Computed minimum direct gap and maximum zone-centre phonon frequency without LO shift of selected crystals that contain gallium

We computed the minimum direct gap and maximum zone-centre phonon frequency without LO shift of 10 crystals that contain gallium with SG4 in VASP. The values are listed below. The mean atomic mass in the table is not a result of the calculations. It follows directly from the chemical formula.

| crystal | structure | mean atomic mass (u) | minimum direct gap (eV) | max. phonon at Γ, no LO shift (cm⁻¹) |
|---|---|---|---|---|
| Al4GaAs3P2 | I-4m2 | 46.4 | 1.4 | 428.53 |
| Ga3InP4 | P-43m | 56.0 | 1.2 | 357.19 |
| Al4GaAs3N2 | I-4m2 | 43.0 | 1.0 | 512.82 |
| Zn2GaAgTe4 | I-42m | 102.3 | 0.8 | 207.10 |
| Ga3CuP2S2 | P-4m2 | 49.8 | 0.8 | 384.08 |
| Al4GaSb2As3 | I-4m2 | 64.6 | 0.6 | 361.22 |
| GaAs | zinc blende | 72.3 | 0.5 | 264.56 |
| Ga3CuP2Se2 | P-4m2 | 61.6 | 0.5 | 364.84 |
| Ga3CuP2Te2 | P-4m2 | 73.7 | 0.3 | 340.51 |
| Ga3InAs4 | P-43m | 78.0 | 0.2 | 251.60 |

At the two ends of the range in maximum zone-centre phonon frequency without LO shift are Al4GaAs3N2, with 512.82 cm⁻¹, and Zn2GaAgTe4, with 207.10 cm⁻¹. Looking down the table, one sees that the maximum zone-centre phonon frequency without LO shift mostly runs opposite to the mean atomic mass: crystals with a higher mean atomic mass usually have a lower maximum zone-centre phonon frequency without LO shift.

Al4GaSb2As3 is an exception to this trend: its mean atomic mass is higher than that of Ga3InP4 (64.6 u against 56.0 u), yet its maximum zone-centre phonon frequency without LO shift is higher (361.22 cm⁻¹ against 357.19 cm⁻¹). The mean maximum zone-centre phonon frequency without LO shift is 434.19 cm⁻¹ for the 3 crystals that contain aluminium and 309.98 cm⁻¹ for all other entries. The series Ga3CuP2S2 384.08 cm⁻¹, Ga3CuP2Se2 364.84 cm⁻¹, Ga3CuP2Te2 340.51 cm⁻¹ differs in a single element, taken from successive rows of one group, and the maximum zone-centre phonon frequency without LO shift drops steadily along it.